VASP was used with LDA to calculate the work function and density of states near the Fermi level of 12 films with (100) faces that contain nitrogen. The table gives the results.

| crystal | crystal structure | film | work function (eV) | DOS within 0.2 eV of the Fermi level (states/eV per atom) |
|---|---|---|---|---|
| Zr6CN5(100) | C2/m | 14.5 Å | 2.97 | 0.38 |
| LaNiBN(100) | P4/nmm | 7.4 Å | 3.23 | 0.45 |
| Hf4CN2(100) | I4/mmm | 11.2 Å | 3.23 | 0.49 |
| ZrTiN(100) | Pmn2_1 | 7.8 Å | 3.33 | 0.84 |
| HfTi5N6(100) | C2/m | 13.5 Å | 3.56 | 0.40 |
| Ti3MoN2(100) | Imm2 | 8.2 Å | 3.86 | 0.76 |
| Nb2MoN3(100) | Cmcm | 8.8 Å | 4.17 | 0.62 |
| Al2GaAsN2(100) | I-4m2 | 5.1 Å | 4.21 | 0.15 |
| TaNbN2(100) | Imm2 | 7.3 Å | 4.47 | 0.53 |
| WMoN2(100) | Pnnm | 9.8 Å | 4.81 | 0.47 |
| W4P3N(100) | – | 11 Å, N at the surface | 5.05 | 0.62 |
| Cu2IN(100) | I-4m2 | 7.1 Å | 5.45 | 0.50 |

The density of states near the Fermi level ranges from 0.15 states/eV per atom for Al2GaAsN2(100) to 0.84 states/eV per atom for ZrTiN(100). The work function and the density of states near the Fermi level are not clearly related here. With 4.17 eV and 4.21 eV, the work function of Nb2MoN3(100) and Al2GaAsN2(100) is nearly the same. The density of states near the Fermi level of Nb2MoN3(100) is 0.62 states/eV per atom, that of Al2GaAsN2(100) is 0.15 states/eV per atom.